## Computed elastic constant C12, volume per atom and Poisson's ratio for crystals of space group R3c

For 11 crystals of space group R3c, we calculated the elastic constant C12, volume per atom and Poisson's ratio with PET-OMat-S in UPET, and the results are collected in the table below.

```
crystal  C12 (GPa)  volume per atom (Å³)  Poisson's ratio
GaInS3       65.59                 20.82             0.38
MnPtO3      150.93                 11.51             0.35
ZnSiS3       78.00                 17.31             0.34
ZrMnO3      134.88                 12.54             0.32
TiInO3       94.15                 11.97             0.31
Cu3PS3       47.04                 17.71             0.30
TiAlO3      171.55                  9.75             0.30
MgTiO3      112.26                 10.52             0.29
LiNbO3       59.31                 11.06             0.28
K3NbSe4       8.87                 33.96             0.27
CrCoO3      123.85                  9.43             0.25
```

Crystals with a larger volume per atom tend to have a lower elastic constant C12. Exceptions do occur. ZrMnO3 has a larger volume per atom than LiNbO3 (12.54 Å³ against 11.06 Å³), yet its elastic constant C12 is higher (134.88 GPa against 59.31 GPa).